Crystals of space group R3m compared by shear modulus, formation energy, effective hole mass and minimum optical phonon frequency

Here are 13 crystals of space group R3m with their shear modulus, formation energy, effective hole mass and minimum optical phonon frequency. The values come from PBE+D3(BJ) calculations run in VASP.

\begin{tabular}{lrrrr}
\hline
crystal & shear modulus (GPa) & formation energy (eV/atom) & hole mass (mₑ) & min. optical phonon at Γ (cm⁻¹) \\
\hline
Sc2Te2Se & 22 & -1.33 & 0.25 & 60 \\
Mg2SbI & 9 & -0.49 & 0.29 & 33 \\
Al2PBr & 12 & -0.22 & 0.42 & 49 \\
GaSe & 20 & -0.56 & 0.21 & 54 \\
In2PBr & 9 & -0.23 & 0.69 & 20 \\
Sb2Te2S & 25 & -0.17 & 0.18 & 52 \\
Bi2Te2Se & 24 & -0.27 & 0.10 & 43 \\
InSbSe3 & 17 & -0.39 & 0.38 & 47 \\
LuTlPI & 15 & -1.05 & 0.46 & 48 \\
WSeS & 47 & -0.74 & 0.71 & 201 \\
MoS2 & 46 & -1.01 & 0.68 & 286 \\
Zr2BrN2Cl & 25 & -1.89 & 0.98 & 96 \\
Ga2PBr & 13 & -0.29 & 0.57 & 40 \\
\hline
\end{tabular}

- Going down the group in Al2PBr 12 GPa, Ga2PBr 13 GPa, In2PBr 9 GPa, the shear modulus doesn't follow one direction all the way.
- There is a general tendency for the shear modulus to be higher where the minimum optical phonon frequency is higher, with some exceptions.
- It doesn't hold for Al2PBr and Bi2Te2Se. With 49 cm⁻¹ against 43 cm⁻¹, Al2PBr has the higher minimum optical phonon frequency of the two, yet its shear modulus (12 GPa) is lower than that of Bi2Te2Se (24 GPa).
- A further case is Sc2Te2Se versus Sb2Te2S: with 60 cm⁻¹ against 52 cm⁻¹, Sc2Te2Se has a higher minimum optical phonon frequency, but with 22 GPa against 25 GPa, its shear modulus is lower.
- Split the table by whether the crystals contain sulfur: the 3 that do average 39 GPa in shear modulus, the others 17 GPa.